# Band gap and mean nearest-neighbour distance in a set of single layers

All 12 single layers in the table were run with r2SCAN+rVV10 in VASP, and the columns give band gap and mean nearest-neighbour distance.

```
crystal	band gap (eV)	mean nearest-neighbour distance (Å)
SiC	2.9	1.7761
PdS2	1.4	2.1655
Si	0.0	2.2385
ReSeS	0.0	2.4357
PtSe2	1.6	2.5089
WTeSe	0.0	2.6096
SnTeS	0.0	2.7236
GeSb2Se4	0.3	2.7640
ZrSiTe	0.0	2.7825
Sn2TeSe	1.1	2.7923
PbIF	2.7	2.8166
Ge2Bi2Se5	0.9	2.8245
```

No clear trend links mean nearest-neighbour distance to band gap in this set.